This table brings together 7 crystals of space group Imma and reports their effective electron mass and band gap, which we compute with GLLB-SC in GPAW. We take the geometries from an earlier relaxation with r2SCAN. The mean atomic mass in the table follows from the formula and not from the calculations.

| crystal | electron mass (mₑ) | band gap (eV) | mean atomic mass (u) |
|---|---|---|---|
| BaPbO3 | 0.4 | 0.4 | 79 |
| Hf2GeN4 | 0.4 | 2.4 | 69 |
| Cd2SnO4 | 0.2 | 1.9 | 58 |
| Zn2SnO4 | 0.3 | 2.8 | 45 |
| ZnAlInO4 | 0.3 | 4.2 | 39 |
| YAlO3 | 0.8 | 7.8 | 33 |
| MgGa2O4 | 0.3 | 5.1 | 33 |

The band gap and the mean atomic mass mostly move in opposite directions in this table. Hf2GeN4 and Cd2SnO4 run against this trend: Hf2GeN4 has the larger band gap (2.4 eV against 1.9 eV), yet its mean atomic mass is higher, 69 u against 58 u. At the top of the range in band gap stands YAlO3 with 7.8 eV. At the bottom stands BaPbO3 with 0.4 eV.